This memo covers 14 films with (11-20) faces. Their electron affinity, ionisation energy and band gap come from r2SCAN+rVV10 calculations run in VASP 6.6.1 and are given in the table that follows. Structural relaxation was done separately, with r2SCAN, ahead of the calculations reported here.

| crystal | crystal structure | film | electron affinity (eV) | ionisation energy (eV) | band gap (eV) |
|---|---|---|---|---|---|
| MgSiO3(11-20) | R3c | 4.8 Å | 2.57 | 6.6 | 4.0 |
| SiGe2C(11-20) | P3m1 | 7.1 Å | 4.57 | 4.8 | 0.3 |
| SiGeSn(11-20) | P3m1 | 8.3 Å, H-capped | 3.36 | 4.6 | 1.3 |
| In2SbP(11-20) | P3m1 | 8.9 Å | 3.86 | 5.2 | 1.3 |
| MgTe(11-20) | wurtzite | 9.1 Å | 2.91 | 6.2 | 3.3 |
| GeSnSeS(11-20) | R3m | 6.0 Å | 4.17 | 5.1 | 0.9 |
| AlBN2(11-20) | P3m1 | 5.7 Å | 2.49 | 5.3 | 2.8 |
| ScAl3N4(11-20) | P3m1 | 8.0 Å | 2.23 | 5.1 | 2.9 |
| Al2SbAs(11-20) | R3m | 8.4 Å | 4.15 | 5.3 | 1.2 |
| Al3SbAs2(11-20) | P3m1 | 6.2 Å | 4.97 | 5.4 | 0.4 |
| GaBN2(11-20) | P3m1 | 5.7 Å | 3.16 | 5.4 | 2.2 |
| GaAlAs2(11-20) | R3m | 8.0 Å | 4.08 | 5.5 | 1.4 |
| Ca3SeS2(11-20) | P-6m2 | 4.0 Å | 2.29 | 5.5 | 3.2 |
| AlInAs2(11-20) | R3m | 8.4 Å | 3.93 | 5.5 | 1.5 |

The table shows an inverse tendency between electron affinity and band gap. A larger electron affinity mostly comes with a smaller band gap. MgSiO3(11-20) and ScAl3N4(11-20) go against this tendency. The electron affinity of MgSiO3(11-20) (2.57 eV) is larger than that of ScAl3N4(11-20) (2.23 eV), yet its band gap (4.0 eV) is larger than the band gap of ScAl3N4(11-20) (2.9 eV). MgTe(11-20) and AlBN2(11-20) form a further exception. MgTe(11-20) has 2.91 eV for its electron affinity and AlBN2(11-20) has 2.49 eV, so the electron affinity of MgTe(11-20) is larger. Even so, MgTe(11-20) has a band gap of 3.3 eV, which is larger than the 2.8 eV of AlBN2(11-20).